### Defect formation energy and gap between filled and empty levels for a set of point defects in crystals that contain sulfur

For 9 point defects in crystals that contain sulfur, the table gives the defect formation energy and gap between filled and empty levels as calculated with PBE. The calculations were run in VASP 6.6.1.

```
crystal    crystal structure                                                                              defect  defect formation energy (eV)  gap between filled and empty levels (eV)
HfTeS                      –                                           S-on-Te antisite, sheet, cell of 36 atoms                        -1.073                                      0.31
GaInCu2S4                I-4                                                 Ga-on-In antisite, cell of 32 atoms                        -0.293                                      0.34
Tl3AsSe2S                 Cm                                                  S-on-Se antisite, cell of 28 atoms                         0.026                                      1.01
Zn2TeS                   R3m                                                    S interstitial, cell of 29 atoms                         1.028                                      0.73
Cd2HgS3                 P3m1  S vacancy (next to 4 Cd), −1% biaxial strain in the (0001) plane, cell of 23 atoms                         2.674                                      0.72
NaBiS2                  R-3m                                                        Na vacancy, cell of 27 atoms                         2.993                                      0.00
MnS                    I-4m2             C interstitial, +2% biaxial strain in the (001) plane, cell of 33 atoms                         3.793                                      0.00
AlInCdS4                   –                            In-on-S antisite (next to 3 Al), sheet, cell of 28 atoms                         3.995                                      0.00
AlGaCu2S4              P-3m1                                                        Al vacancy, cell of 31 atoms                         5.210                                      0.00
```

There is a general tendency for the defect formation energy to fall as the gap between filled and empty levels rises, though not in every case. Compare the S interstitial in Zn2TeS and the S-on-Te antisite in HfTeS: the gap between filled and empty levels is larger for the S interstitial in Zn2TeS (0.73 eV, against 0.31 eV), but the defect formation energy is higher (1.028 eV, against -1.073 eV).